This data set contains 10 crystals of three elements. For each, UPET with PET-OMat-S provides the calculated estimated Vickers hardness and transverse speed of sound.

```
crystal           estimated Vickers hardness (GPa)  transverse speed of sound (km/s)
B3P2N (Cmc2_1)                                28.4                               7.7
Ge2SiN4 (Cc)                                  17.5                               4.8
Si4GeSn (I-4m2)                                6.8                               3.5
Ga5As2P3 (R3m)                                 6.7                               3.1
Al2SbAs (Pmm2)                                 5.0                               2.9
In4AsP3 (Cm)                                   4.5                               2.5
Si2SnC (Pmm2)                                  4.2                               2.5
Ga7InSb8 (F-43m)                               4.0                               2.2
GaIn2Sb3 (Imm2)                                2.9                               1.9
In4Sb3As (P-43m)                               2.8                               1.9
```

A higher transverse speed of sound generally goes with a higher estimated Vickers hardness in this table.